10 point defects in crystals that contain nitrogen. Columns: maximum atomic spin moment and gap between filled and empty levels. Values calculated with PBEsol, run in SIESTA. Structures relaxed beforehand with r2SCAN.

```
crystal	crystal structure	defect	max. spin moment of an atom (μB)	gap between filled and empty levels (eV)
BaSi6N8O	Imm2	V-doped, cell of 32 atoms	0.91	0.442
GaN	zinc blende	Au-doped, cell of 32 atoms	0.54	0.000
AlN	wurtzite	Cd-doped, cell of 36 atoms	0.15	0.000
ScGaN2	P3m1	N interstitial, cell of 37 atoms	0.54	0.352
MgCN2	R-3m	close pair of Ge dopants, cell of 64 atoms	0.93	0.636
Si3N4	P6_3/m	N vacancy (site 1 of 2), cell of 27 atoms	0.20	0.000
Si5GeN8	I-4	Bi-doped, cell of 56 atoms	0.17	0.242
Al2GaInN4	Cm	C-doped, cell of 32 atoms	0.43	0.000
ScAlInN3	P3m1	N interstitial, cell of 49 atoms	0.51	0.267
Al2PN	R3m	P-on-Al antisite (4-fold site), cell of 28 atoms	0.00	0.000
```

Where the maximum atomic spin moment is larger, the gap between filled and empty levels is mostly larger too. Counterexample: maximum atomic spin moment of Au-doped GaN is larger than that of Bi-doped Si5GeN8 (0.54 μB, 0.17 μB), yet the gap between filled and empty levels of Au-doped GaN is smaller (0.000 eV, 0.242 eV).